**Table of densities for crystals of space group F-43m**

The table below lists the calculated densities of 14 crystals of space group F-43m, obtained with PBE in VASP 6.6.1. Only the mean atomic mass was obtained without calculation, simply from the formula.

```
crystal  density (g/cm³)  mean atomic mass (u)
ZrPbO4              8.35                 60.40
Ta2Be              10.65                123.64
WB5                 8.63                 39.65
HfRu5              12.21                113.97
TaBr5               3.11                 96.75
Cu5Pt2              7.88                101.13
KScBr4              3.46                 67.28
RhRu4Te            10.90                105.80
SrAl4Bi             4.89                 67.42
TiPbO4              7.68                 53.18
BC5                 2.32                 11.81
TiPt5              17.05                170.54
Ti5C                4.39                 41.89
Ru2C                8.81                 71.38
```

Reading down the column, TiPt5 has the highest density, 17.05 g/cm³, and BC5 the lowest, 2.32 g/cm³. If the rows are compared pairwise, the one with the higher mean atomic mass usually also has the higher density. Compare TaBr5 with WB5. With 96.75 u against 39.65 u, TaBr5 has the higher mean atomic mass, and still its density is lower: 3.11 g/cm³ against 8.63 g/cm³. Since density is mean atomic mass over volume per atom, the volume term decides here. The atoms of TaBr5 occupy 51.60 Å³ each, those of WB5 only 7.63 Å³, so TaBr5 is the less dense of the two despite its heavier atoms.